## Table of volume per atom, bulk modulus and density for a set of elemental crystals

The table below lists the volume per atom, bulk modulus and density of 7 elemental crystals, all calculated with RPBE+D3 in GPAW.

<table>
<tr><th>crystal</th><th>structure</th><th>volume per atom (Å³)</th><th>bulk modulus (GPa)</th><th>density (g/cm³)</th></tr>
<tr><td>Bi</td><td>Pm-3m</td><td>34.467</td><td>49.64</td><td>10.068</td></tr>
<tr><td>Te</td><td>P3_121</td><td>33.918</td><td>22.43</td><td>6.247</td></tr>
<tr><td>Te</td><td>Pm-3m</td><td>31.773</td><td>53.32</td><td>6.669</td></tr>
<tr><td>Sb</td><td>Pm-3m</td><td>29.338</td><td>61.02</td><td>6.892</td></tr>
<tr><td>Sn</td><td>Pm-3m</td><td>29.199</td><td>48.58</td><td>6.751</td></tr>
<tr><td>As</td><td>Pm-3m</td><td>20.049</td><td>86.02</td><td>6.205</td></tr>
<tr><td>Au</td><td>bcc</td><td>18.550</td><td>118.40</td><td>17.632</td></tr>
</table>

Crystals with a higher bulk modulus mostly have a smaller volume per atom, though the trend is not strict. An exception to this trend shows up with Te (Pm-3m) and Sn. Although Te (Pm-3m) has the higher bulk modulus of the two (53.32 GPa against 48.58 GPa), its volume per atom is larger, at 31.773 Å³ against 29.199 Å³. Among these crystals, Bi has the largest volume per atom, at 34.467 Å³, while Au has the smallest volume per atom, at 18.550 Å³.